The following data cover 8 crystals that contain oxygen. For each, the table gives the Poisson's ratio, density and Young's modulus, calculated with PBE in VASP.

```
crystal           structure  Poisson's ratio  density (g/cm³)  Young's modulus (GPa)
Zr3HfO8                  P2           0.3167              6.3                  182.3
TiSiSn2O8              Immm           0.2797              5.6                  263.8
ScInCdO4                R3m           0.3746              5.6                   99.6
Si2As2O              Cmc2_1           0.1555              3.5                   66.6
NaSbO3     cubic perovskite           0.2072              5.1                  252.1
NaMnO2                 C2/m           0.2272              4.0                  136.0
BaNbAsO6               P312           0.3210              4.9                  100.2
Gd2O3                 P-3m1           0.3631              8.3                  109.3
```

Broadly, the Poisson's ratio follows the density: a higher density mostly goes with a higher Poisson's ratio. One exception is TiSiSn2O8. Its density is higher than that of BaNbAsO6 (5.6 g/cm³ against 4.9 g/cm³), yet its Poisson's ratio is lower (0.2797 against 0.3210). The highest density in the table belongs to Gd2O3 (8.3 g/cm³). The lowest density belongs to Si2As2O (3.5 g/cm³).